Calculations with PBE in GPAW provided the density and mean nearest-neighbour distance for the 14 crystals of space group C2/m in the following table. No calculation is needed for the mean atomic mass, which is determined by the formula.

```
crystal,density (g/cm³),mean atomic mass (u),mean nearest-neighbour distance (Å)
Na3HF2,2.254,18.0,2.3489
Be5Al4Fe2,3.500,24.1,2.3126
ZrSi3O8,4.546,25.3,1.8292
Mn2P2O7,3.590,25.8,1.6605
V2NiS4,4.610,41.3,2.3333
Si3Ge2,3.506,45.9,2.3964
Ti3Ta2NbC6,8.644,55.9,2.1924
InCdS2Br,4.880,74.3,2.6524
TaNbC2,11.024,74.5,2.2306
Rb2CaHfSe4,4.905,88.2,2.9171
BiS2,5.914,91.0,2.4423
GeSnBi4Te8,7.418,146.3,3.0657
PtTe2,9.727,150.1,2.7206
FeAu3,15.858,161.7,2.7902
```

On the whole, the mean nearest-neighbour distance follows the mean atomic mass, with a higher mean atomic mass usually accompanied by a larger mean nearest-neighbour distance. Compared with Na3HF2, Ti3Ta2NbC6 has the higher mean atomic mass (55.9 u against 18.0 u), but its mean nearest-neighbour distance, 2.1924 Å, is smaller than the 2.3489 Å of Na3HF2. For mean nearest-neighbour distance, the extremes are GeSnBi4Te8 with 3.0657 Å and Mn2P2O7 with 1.6605 Å.

Some of these crystals exist only on paper, and calculations like these cannot tell which of them can be made.